**Calculated maximum zone-centre phonon frequency without LO shift, minimum optical phonon frequency and longitudinal speed of sound of crystals of space group Pm**

Below, the maximum zone-centre phonon frequency without LO shift, minimum optical phonon frequency and longitudinal speed of sound are listed for 19 crystals of space group Pm. These values were obtained from calculations with PET-OMat-S in UPET.

```
crystal      max. phonon at Γ, no LO shift (cm⁻¹)  min. optical phonon at Γ (cm⁻¹)  longitudinal speed of sound (km/s)
TaNiIr2Si4                                 430.39                               69                               4.302
CoCuAu2Pd2                                 225.44                               63                               3.896
Ni3PdRu4Si4                                404.55                              100                               6.009
Co2PdRuGe4                                 285.63                               93                               5.138
Ni2PdRuGe4                                 277.84                               84                               4.775
Co2PdIrGe4                                 274.14                               81                               4.699
TaNbN2                                     662.36                              106                               6.943
Al2BAsN4                                  1004.00                              133                               7.886
Hf2NiPtSi4                                 375.28                               73                               4.716
HfTaN                                      565.04                               75                               5.076
AlIn7Sb2As6                                314.32                               29                               3.879
Hf2NbNiSi4                                 448.82                               90                               4.946
Al3InP2N2                                  599.07                               86                               7.069
Co4SiGe3                                   372.13                              103                               5.505
Co6NiPd                                    283.02                               80                               5.534
MnCoNi2B4                                  771.06                              187                               7.742
Ru4Si3Ge                                   395.09                              119                               6.351
Hf2Ti5IrSi8                                439.15                               63                               6.142
HfSn2N4                                    794.92                               58                               4.606
```

Where the longitudinal speed of sound is higher, the minimum optical phonon frequency is mostly higher too. Against this tendency, Hf2Ti5IrSi8 has a higher longitudinal speed of sound than Ni2PdRuGe4 (6.142 km/s against 4.775 km/s) and still a lower minimum optical phonon frequency (63 cm⁻¹ against 84 cm⁻¹).